### Films with (311) faces: mean nearest-neighbour distance, surface energy, density of states near the Fermi level and work function

Each row gives mean nearest-neighbour distance, surface energy, density of states near the Fermi level and work function for one of 14 films with (311) faces. The values come from r2SCAN calculations in the unnamed plane-wave code.

```
crystal     crystal structure    film  mean nearest-neighbour distance (Å)  surface energy (J/m²)  DOS within 0.2 eV of the Fermi level (states/eV per atom)  work function (eV)
LiAl3(311)         Cu3Au type  12.1 Å                                 2.75                    1.0                                                       0.33                 4.0
InPt3(311)         Cu3Au type   3.6 Å                                 2.65                    1.6                                                       0.66                 4.8
CuAu3(311)         Cu3Au type   7.2 Å                                 2.64                    1.2                                                       0.27                 4.9
VIr3(311)          Cu3Au type   5.7 Å                                 2.55                    3.4                                                       1.11                 4.8
Fe3Pt(311)         Cu3Au type   5.5 Å                                 2.52                    2.3                                                       0.67                 4.3
GaFe3(311)         Cu3Au type   6.5 Å                                 2.48                    2.3                                                       0.66                 4.4
Cu(311)                   fcc  10.7 Å                                 2.48                    1.8                                                       0.28                 4.5
MnNi3(311)         Cu3Au type   5.3 Å                                 2.42                    2.5                                                       0.68                 4.3
Al2Pt(311)       antifluorite   3.6 Å                                 2.40                    1.8                                                       0.64                 4.3
Co3Rh(311)         Cu3Au type   4.3 Å                                 2.39                    2.4                                                       0.84                 4.7
FeNi3(311)         Cu3Au type   5.3 Å                                 2.39                    2.7                                                       0.77                 4.4
Ni3Ge(311)         Cu3Au type   5.3 Å                                 2.37                    2.2                                                       0.98                 4.6
Ni3Si(311)         Cu3Au type   6.3 Å                                 2.26                    2.5                                                       0.90                 4.8
ThB6(311)               Pm-3m   3.7 Å                                 1.81                    2.3                                                       0.38                 3.9
```

VIr3(311) and CuAu3(311) mark the two ends of the density of states near the Fermi level range. The value is 1.11 states/eV per atom for VIr3(311) and 0.27 states/eV per atom for CuAu3(311). The surface energy and the density of states near the Fermi level tend to increase together in this table. An exception: MnNi3(311) has a higher surface energy than Ni3Ge(311) (2.5 J/m² against 2.2 J/m²), yet its density of states near the Fermi level of 0.68 states/eV per atom is lower than the 0.98 states/eV per atom of Ni3Ge(311). ThB6(311) and InPt3(311) also break the trend. The surface energy is higher for ThB6(311): 2.3 J/m² against 1.6 J/m². The density of states near the Fermi level of ThB6(311) is nevertheless lower than that of InPt3(311), at 0.38 states/eV per atom against 0.66 states/eV per atom.